The following table gives the maximum gap near the Fermi level and defect formation energy of 10 point defects in crystals that contain oxygen. Every value in it was calculated with PBEsol in GPAW 26.7.0.

<table>
<tr><th>crystal</th><th>crystal structure</th><th>defect</th><th>max. gap near the Fermi level (eV)</th><th>defect formation energy (eV)</th></tr>
<tr><td>TaNbO5</td><td>Pmc2_1</td><td>Ta vacancy, cell of 27 atoms</td><td>1.93</td><td>18.557</td></tr>
<tr><td>AlFeBi2O6</td><td>R3</td><td>Fe-on-Al antisite, cell of 40 atoms</td><td>0.20</td><td>4.446</td></tr>
<tr><td>GeSn3O8</td><td>Pmmm</td><td>O vacancy (site 4 of 4), cell of 23 atoms</td><td>1.20</td><td>3.932</td></tr>
<tr><td>TiSnO4</td><td>Pmn2_1</td><td>O vacancy (next to 2 Sn and 1 Ti), cell of 23 atoms</td><td>1.12</td><td>3.894</td></tr>
<tr><td>LaYNb2O8</td><td>C2</td><td>Y interstitial, cell of 25 atoms</td><td>2.46</td><td>2.154</td></tr>
<tr><td>MoPO5</td><td>P4/n</td><td>P-on-Mo antisite, cell of 28 atoms</td><td>2.00</td><td>2.099</td></tr>
<tr><td>Ta2O5</td><td>Cmmm</td><td>O vacancy (site 2 of 3), cell of 27 atoms</td><td>1.58</td><td>1.921</td></tr>
<tr><td>TiO2</td><td>P4_2/mnm</td><td>O interstitial, cell of 25 atoms</td><td>2.10</td><td>1.780</td></tr>
<tr><td>SiO2</td><td>C2</td><td>O vacancy (site 3 of 5), cell of 23 atoms</td><td>4.84</td><td>1.307</td></tr>
<tr><td>MgZnO2</td><td>P-3m1</td><td>Mg-on-Zn antisite (site 1 of 2), cell of 48 atoms</td><td>2.07</td><td>−2.858</td></tr>
</table>

If I compare two crystals from the table, the one with the higher defect formation energy more often than not has the smaller maximum gap near the Fermi level. Not every pair fits. For the Ta vacancy in TaNbO5 and the O vacancy in TiSnO4 the defect formation energy is 18.557 eV and 3.894 eV, the maximum gap near the Fermi level 1.93 eV and 1.12 eV, so the Ta vacancy in TaNbO5 has the larger maximum gap near the Fermi level in spite of its higher defect formation energy. Here is another case that does not fit. Compared with the O vacancy in Ta2O5, the Y interstitial in LaYNb2O8 has the higher defect formation energy, 2.154 eV against 1.921 eV, and still its maximum gap near the Fermi level is larger: 2.46 eV as opposed to 1.58 eV. At one end of the range in maximum gap near the Fermi level stands the O vacancy in SiO2 with 4.84 eV, at the other the Fe-on-Al antisite in AlFeBi2O6 with 0.20 eV. For the defect energies, atoms are exchanged with the pure elements, and the defects are neutral.